### Computed maximum shift of a host atom and density of states near the Fermi level for nitrogen interstitials

Below are 8 nitrogen interstitials with their maximum shift of a host atom and density of states near the Fermi level. The values come from calculations with r2SCAN, run in VASP.

```
crystal     crystal structure                            defect  max. shift of a host atom (Å)  DOS within 0.4 eV of the Fermi level (states/eV per atom)
ScN                 rock salt  N interstitial, cell of 33 atoms                          0.603                                                        0.2
HfC                 rock salt  N interstitial, cell of 55 atoms                          0.588                                                        0.2
Ga5Pd                  I4/mcm  N interstitial, cell of 25 atoms                          0.502                                                        0.2
NbC                 rock salt  N interstitial, cell of 55 atoms                          0.272                                                        0.3
Zr3N2                    R-3c  N interstitial, cell of 31 atoms                          0.115                                                        0.4
Ti2N                 P4_2/mnm  N interstitial, cell of 25 atoms                          0.074                                                        0.4
HfTiMo2Si4                 Pm  N interstitial, cell of 33 atoms                          0.424                                                        0.5
AlNiCu                   P3m1  N interstitial, cell of 28 atoms                          0.142                                                        0.5
```

Most pairs of crystals follow one pattern. The one with the larger maximum shift of a host atom has the lower density of states near the Fermi level. Compare the N interstitial in HfTiMo2Si4 and the N interstitial in Zr3N2. The maximum shift of a host atom is larger for the N interstitial in HfTiMo2Si4 (0.424 Å) than for the N interstitial in Zr3N2 (0.115 Å). The density of states near the Fermi level is higher for the N interstitial in HfTiMo2Si4 (0.5 states/eV per atom) than for the N interstitial in Zr3N2 (0.4 states/eV per atom). At 0.603 Å, the maximum shift of a host atom of the N interstitial in ScN is the largest here. The maximum shift of a host atom of the N interstitial in Ti2N, 0.074 Å, is the smallest.